**The lattice parameters a of crystals with the wurtzite structure from calculation**

I ran r2SCAN+D4 calculations in the unnamed code for 14 crystals with the wurtzite structure, and the table gives their lattice parameters a. Mean atomic masses are taken from the formulas and are not calculated results.

\begin{tabular}{lrr}
\hline
crystal & a (Å) & mean atomic mass (u) \\
\hline
BP & 3.1795 & 21 \\
InN & 3.5383 & 64 \\
MgO & 3.2841 & 20 \\
BN & 2.5391 & 12 \\
GaN & 3.1726 & 42 \\
CdS & 4.1480 & 72 \\
AlN & 3.0990 & 20 \\
GaP & 3.8267 & 50 \\
CdTe & 4.6111 & 120 \\
SiC & 3.0686 & 20 \\
ZnS & 3.7912 & 49 \\
GaSb & 4.3015 & 96 \\
InP & 4.1552 & 73 \\
AlP & 3.8545 & 29 \\
\hline
\end{tabular}

In this set, CdTe has the largest lattice parameter a and BN the smallest lattice parameter a, with values of 4.6111 Å and 2.5391 Å. The mean atomic mass and the lattice parameter a tend to move together in this set: crystals with a higher mean atomic mass usually have a larger lattice parameter a. An exception to this is InN. Its mean atomic mass (64 u) is higher than that of AlP (29 u), yet its lattice parameter a (3.5383 Å) is smaller than the 3.8545 Å of AlP. The 4 crystals that contain nitrogen have a mean lattice parameter a of 3.0873 Å, the others a mean of 3.8220 Å.